**Point defects in crystals that contain boron, maximum gap near the Fermi level and change in volume per atom from calculation**

Listed are 11 point defects in crystals that contain boron with their maximum gap near the Fermi level and change in volume per atom, as calculated with GFN1-xTB in tblite.

| crystal | crystal structure | defect | max. gap near the Fermi level (eV) | change in volume (%) |
|---|---|---|---|---|
| GaB4P5 | Cm | Te-doped, cell of 30 atoms | 0.653 | 2.5 |
| B6P5N | Cm | 20% S | 1.026 | 0.4 |
| BP | R-3m | 3.12% Ge | 1.115 | 0.7 |
| BAs | zinc blende | P-doped, cell of 54 atoms | 1.280 | -0.2 |
| B3PN2 | Cm | Al-doped, cell of 36 atoms | 1.464 | 4.9 |
| B3As2P | Imm2 | Se-doped, cell of 30 atoms | 1.616 | 0.2 |
| B2PN | Cm | C-doped, cell of 24 atoms | 1.742 | -0.1 |
| B6AsP5 | Cm | Si-doped, cell of 36 atoms | 1.797 | 0.8 |
| B3AsP2 | Imm2 | Te-doped, cell of 30 atoms | 1.860 | 1.7 |
| AlB5N6 | Cm | P-doped, cell of 48 atoms | 3.228 | 3.5 |
| BN | zinc blende | O-doped, cell of 54 atoms | 7.197 | 2.0 |

Maximum gap near the Fermi level and change in volume per atom are not clearly related in these crystals. Of the crystals listed, O-doped BN has the largest maximum gap near the Fermi level (7.197 eV) and Te-doped GaB4P5 the smallest maximum gap near the Fermi level (0.653 eV). The maximum gap near the Fermi level averages 1.409 eV among the 8 crystals that contain phosphorus and 3.902 eV among the rest.